Calculated work function and density of states near the Fermi level for films with (0001) faces

Here we have 7 films with (0001) faces, and for each one the work function and density of states near the Fermi level were calculated with PW91, using SIESTA 5.4.2.

| crystal | crystal structure | film | work function (eV) | DOS within 0.2 eV of the Fermi level (states/eV per atom) |
|---|---|---|---|---|
| Pd(0001) | hcp | 9.1 Å | 5.247 | 2.4 |
| NiRe3(0001) | – | 9 Å, Ni at the surface | 4.955 | 0.7 |
| NiPtRe6(0001) | – | 9 Å, Pt at the surface | 5.093 | 0.6 |
| NiPdRe6(0001) | – | 9 Å, Pd at the surface | 5.081 | 0.6 |
| GaCu3(0001) | P6_3/mmc | 8.5 Å | 4.636 | 0.4 |
| Ag(0001) | hcp | 14.4 Å | 4.379 | 0.3 |
| Al3Ni2(0001) | P-3m1 | 14.7 Å | 4.133 | 0.3 |

Looking across the table, a higher density of states near the Fermi level tends to come with a larger work function. Compare NiRe3(0001) with NiPtRe6(0001). The density of states near the Fermi level is higher for NiRe3(0001) (0.7 states/eV per atom against 0.6 states/eV per atom), but the work function of NiRe3(0001) is smaller (4.955 eV against 5.093 eV). The mean work function is 5.043 eV for the 3 crystals that contain rhenium and 4.599 eV for all the rest.